Volume per atom and density computed for crystals of two elements

The table listed the volume per atom and density of 16 crystals of two elements, calculated with PET-OMat-S in UPET 0.3.1. The mean atomic mass came from the formula alone and needed no calculation.

| crystal | structure | mean atomic mass (u) | volume per atom (Å³) | density (g/cm³) |
|---|---|---|---|---|
| Mn2B | I4/mcm | 40.2 | 8.79 | 7.60 |
| Co4N | P-43m | 49.9 | 10.46 | 7.93 |
| TiCo3 | I4/mmm | 56.2 | 11.64 | 8.01 |
| CoRh | Cmcm | 80.9 | 12.74 | 10.55 |
| CoPd | P4/mmm | 82.7 | 13.31 | 10.31 |
| NiPt | R-3m | 126.9 | 13.46 | 15.65 |
| PtRu2 | Immm | 132.4 | 14.36 | 15.31 |
| FeMo2 | Fmmm | 82.6 | 14.37 | 9.54 |
| Al2Pd3 | I4/mmm | 74.6 | 14.68 | 8.44 |
| NbAl2 | I4/mmm | 49.0 | 16.57 | 4.91 |
| Zr3Pd5 | P4/mmm | 100.7 | 17.84 | 9.38 |
| VO2 | P3_121 | 27.6 | 19.36 | 2.37 |
| Sc3Al | P6_3/mmc | 40.5 | 21.79 | 3.08 |
| NaIn | CsCl type | 68.9 | 27.00 | 4.24 |
| LaCl3 | P6_3/m | 61.3 | 27.31 | 3.73 |
| LuTe | WC type | 151.3 | 27.84 | 9.02 |

NiPt showed the highest density in the table (15.65 g/cm³), while the lowest density, 2.37 g/cm³, was found for VO2. The table showed a tendency for crystals of higher density to have a higher mean atomic mass.

An exception was CoRh: its density of 10.55 g/cm³ was higher than the 9.02 g/cm³ of LuTe, yet its mean atomic mass, 80.9 u, was lower than that of LuTe, 151.3 u. Despite having heavier atoms, LuTe was less dense than CoRh. Each atom took up 27.84 Å³, against 12.74 Å³ for CoRh, and this explained the result.